### Table of minimum direct gap and surface energy for films that contain boron

Calculated minimum direct gap and surface energy are given for 10 films that contain boron. The calculations used PBE and were run in GPAW.

| crystal | crystal structure | film | minimum direct gap (eV) | surface energy (J/m²) |
|---|---|---|---|---|
| B2PN(11-20) | R3m | 5.8 Å | 1.18 | -0.1 |
| KBH4(110) | F-43m | 9.5 Å | 5.29 | 0.2 |
| CsBSe3(001) | P2_1/c | 12.2 Å | 1.58 | 0.2 |
| B2AsN(010) | C2/m | 5.2 Å | 0.52 | 0.7 |
| Sr2MgB2O6(100) | C2/m | 12.0 Å | 3.27 | 0.9 |
| AlBN2(11-20) | R3m | 7.2 Å | 2.26 | 1.2 |
| AlBPN(11-20) | P3m1 | 4.8 Å | 1.61 | 1.3 |
| AlB2N3(010) | Cm | 6.6 Å | 2.15 | 1.3 |
| BP(110) | zinc blende | 9.5 Å | 1.50 | 2.0 |
| BN(110) | zinc blende | 16.7 Å | 3.01 | 2.8 |

Of the crystals listed, BN(110) has the highest surface energy, at 2.8 J/m², and B2PN(11-20) the lowest, at -0.1 J/m². Within this set, the minimum direct gap does not follow the surface energy in any evident way.